## Calculated reflectance at 589 nm, effective hole mass, effective electron mass and volume per atom of crystals of four elements

Here we compare 9 crystals of four elements in terms of their reflectance at 589 nm, effective hole mass, effective electron mass and volume per atom. The values were computed with r2SCAN, using VASP 6.6.1.

<table>
<tr><th>crystal</th><th>reflectance at 589 nm (%)</th><th>hole mass (mₑ)</th><th>electron mass (mₑ)</th><th>volume per atom (Å³)</th></tr>
<tr><td>ZnBeSn2As4 (I-42m)</td><td>41</td><td>0.11</td><td>0.13</td><td>23.8</td></tr>
<tr><td>MgAg2SnSe4 (I-4)</td><td>30</td><td>0.31</td><td>0.12</td><td>27.4</td></tr>
<tr><td>Mg3BeGe4P8 (C2)</td><td>32</td><td>0.32</td><td>0.30</td><td>20.9</td></tr>
<tr><td>AlGaCu2Se4 (I-4)</td><td>31</td><td>0.35</td><td>0.12</td><td>21.7</td></tr>
<tr><td>CuTeCN (P6_3mc)</td><td>20</td><td>0.38</td><td>0.67</td><td>23.3</td></tr>
<tr><td>TaInSn2O6 (Fm-3m)</td><td>23</td><td>0.47</td><td>0.28</td><td>13.7</td></tr>
<tr><td>CaAu2SiS4 (I222)</td><td>21</td><td>0.53</td><td>0.29</td><td>23.4</td></tr>
<tr><td>Sr2SiGeO6 (P4/mmm)</td><td>11</td><td>0.94</td><td>0.26</td><td>10.4</td></tr>
<tr><td>Li2TaBiO6 (R3)</td><td>20</td><td>2.15</td><td>0.71</td><td>11.0</td></tr>
</table>

In this set, no crystal exceeds ZnBeSn2As4 in reflectance at 589 nm (41 %), and none falls below Sr2SiGeO6 (11 %). There is a general tendency for the reflectance at 589 nm to be lower where the effective hole mass is larger. One exception is CaAu2SiS4: its effective hole mass of 0.53 mₑ is larger than that of CuTeCN (0.38 mₑ), but its reflectance at 589 nm, 21 %, is higher than the 20 % of CuTeCN. The 3 crystals that contain oxygen have a mean reflectance at 589 nm of 18 %, the others one of 29 %.